# Crystals of space group P2: calculated band gaps

Using VASP at the HSE06 level, the band gaps were computed for 10 crystals of space group P2, and the table below reports them. The structures used here were relaxed beforehand with r2SCAN, a separate method from the one used for the properties. The mean atomic mass is not a calculated result. It follows directly from the chemical formula.

| crystal | mean atomic mass (u) | band gap (eV) |
|---|---|---|
| Si3GeO8 | 24 | 6.38 |
| TiSiGeO6 | 27 | 6.05 |
| ZrSiGeO6 | 32 | 6.33 |
| YScNb2O8 | 37 | 5.17 |
| Nb2GaInO8 | 42 | 4.72 |
| HfSiGeO6 | 42 | 6.25 |
| ZrHf2TiO8 | 52 | 4.62 |
| ZrHf2GeO8 | 54 | 5.57 |
| ScTa2InO8 | 54 | 5.27 |
| Ga8As5P3 | 64 | 1.89 |

In general, a higher mean atomic mass goes along with a smaller band gap in these crystals, with some exceptions. One exception is ZrHf2GeO8 compared with Nb2GaInO8. Although the mean atomic mass of ZrHf2GeO8 is higher, at 54 u against 42 u, its band gap of 5.57 eV is larger than the 4.72 eV of Nb2GaInO8. Averaged over the 5 crystals that contain germanium, the band gap is 6.12 eV. For the rest of the table the mean is 4.33 eV.

Calculations of this kind do not show whether all of these crystals can be made, and some of them exist only on paper.